The table lists the ionisation energy, band gap and electron affinity of 15 films with (11-20) faces. All values were calculated with HSE06@PBE in GPAW. The structures used here come from an earlier relaxation with r2SCAN.

| crystal | crystal structure | film | ionisation energy (eV) | band gap (eV) | electron affinity (eV) |
|---|---|---|---|---|---|
| Si3Ge(11-20) | R3m | 3.9 Å, H-capped | 5.442 | 2.85 | 2.6 |
| AlInSbP(11-20) | R3m | 10.7 Å | 5.329 | 1.39 | 3.9 |
| GeTe(11-20) | R3m | 8.4 Å | 4.959 | 1.05 | 3.9 |
| MgZnSeS(11-20) | P3m1 | 10.0 Å | 6.675 | 3.49 | 3.2 |
| CdHgS2(11-20) | R3m | 4.1 Å | 6.371 | 2.48 | 3.9 |
| NaBiF4(11-20) | R-3m | 8.0 Å | 7.566 | 5.82 | 1.7 |
| Cs4CdAsP(11-20) | R3m | 9.3 Å | 2.793 | 0.87 | 1.9 |
| AlInO3(11-20) | R3c | 7.7 Å | 7.766 | 3.32 | 4.4 |
| Al2InAs3(11-20) | P3m1 | 6.2 Å | 5.653 | 1.10 | 4.6 |
| SrGaSiH(11-20) | P3m1 | 6.3 Å | 4.135 | 0.41 | 3.7 |
| MgSe(11-20) | wurtzite | 10.5 Å | 6.825 | 3.75 | 3.1 |
| Zn3Te2Se(11-20) | P3m1 | 8.5 Å | 5.874 | 2.56 | 3.3 |
| MgCdS2(11-20) | P3m1 | 8.2 Å | 7.015 | 3.45 | 3.6 |
| NaTaN2(11-20) | R-3m | 9.3 Å | 4.525 | 2.62 | 1.9 |
| Pb3Se2S(11-20) | P-3m1 | 8.5 Å | 5.021 | 1.75 | 3.3 |

NaBiF4(11-20) has the largest band gap, with 5.82 eV. SrGaSiH(11-20) has the smallest, with 0.41 eV. Crystals with a higher ionisation energy mostly have a larger band gap as well. Not every pair follows the trend. For Al2InAs3(11-20), the ionisation energy is 5.653 eV and the band gap is 1.10 eV. For NaTaN2(11-20), they are 4.525 eV and 2.62 eV. So Al2InAs3(11-20) has the higher ionisation energy but the smaller band gap. The mean band gap is 3.56 eV for the 3 crystals that contain magnesium. It is 2.19 eV for the others.